The table below lists the lattice parameter a, band gap and maximum zone-centre phonon frequency without LO shift of 7 crystals with the wurtzite structure, all calculated with PBEsol in the unnamed plane-wave code. It is worth knowing that PBEsol usually gives band gaps smaller than those found by measurement.

| crystal | a (Å) | band gap (eV) | max. phonon at Γ, no LO shift (cm⁻¹) |
|---|---|---|---|
| BP | 3.1793 | 0.83 | 807.7 |
| SnC | 3.5536 | 0.96 | 637.0 |
| MnO | 3.3931 | 0.00 | 415.3 |
| InP | 4.1486 | 0.64 | 326.7 |
| HgS | 4.1576 | 0.00 | 284.0 |
| AgCl | 4.1977 | 1.05 | 210.0 |
| InSb | 4.5980 | 0.00 | 174.5 |

Of all the crystals in the table, InSb has the largest lattice parameter a, at 4.5980 Å, and BP the smallest lattice parameter a, at 3.1793 Å. Crystals with a larger lattice parameter a tend to have a lower maximum zone-centre phonon frequency without LO shift, although the trend is not strict. SnC and MnO are an example that does not fit. Although the lattice parameter a of SnC is larger (3.5536 Å, versus 3.3931 Å for MnO), its maximum zone-centre phonon frequency without LO shift is higher (637.0 cm⁻¹, versus 415.3 cm⁻¹).